For 14 crystals that contain scandium, the table gives density of states near the Fermi level, entropy at 298 K and elastic constant C44. The values come from PBEsol calculations that I run in VASP 6.6.1.

| crystal | structure | DOS within 0.2 eV of the Fermi level (states/eV per atom) | entropy at 298 K (J/(K·mol of atoms)) | C44 (GPa) |
|---|---|---|---|---|
| ScN | rock salt | 0.03 | 14.96 | 170 |
| Sc3AlC | Pm-3m | 0.23 | 23.32 | 83 |
| ScB2 | P6/mmm | 0.31 | 11.13 | 194 |
| ScAg4 | I4/m | 0.35 | 38.49 | 70 |
| ScAg2 | I4/mmm | 0.40 | 37.88 | 56 |
| ScAl | CsCl type | 0.41 | 26.80 | 97 |
| ScAlPd2 | Heusler | 0.47 | 35.00 | 58 |
| ScPd2Sn | Heusler | 0.48 | 41.76 | 68 |
| Sc3PbC | Pm-3m | 0.50 | 27.46 | 76 |
| Sc3GaO | Pm-3m | 0.58 | 26.40 | 70 |
| ScPd | CsCl type | 0.67 | 39.68 | 49 |
| ScPt3 | Cu3Au type | 0.67 | 35.54 | 134 |
| ScCu | CsCl type | 0.68 | 37.34 | 52 |
| ScCd | CsCl type | 1.05 | 40.16 | 64 |

As a rule, though not a strict one, a crystal with a higher entropy at 298 K has a lower elastic constant C44. Compare ScPd2Sn with ScCu. The entropy at 298 K is 41.76 J/(K·mol of atoms) for ScPd2Sn and 37.34 J/(K·mol of atoms) for ScCu. The elastic constant C44 is 68 GPa and 52 GPa. So ScPd2Sn has the higher entropy at 298 K and yet the higher elastic constant C44. Compare ScAlPd2 and ScPt3. Their entropy at 298 K is nearly equal, 35.00 J/(K·mol of atoms) against 35.54 J/(K·mol of atoms), yet the elastic constant C44 is 58 GPa for the one and 134 GPa for the other. The mean entropy at 298 K is 38.81 J/(K·mol of atoms) among the crystals that contain palladium (there are 3) and 29.04 J/(K·mol of atoms) among the others. ScPd2Sn has the highest entropy at 298 K in the table, 41.76 J/(K·mol of atoms), and ScB2 the lowest, 11.13 J/(K·mol of atoms).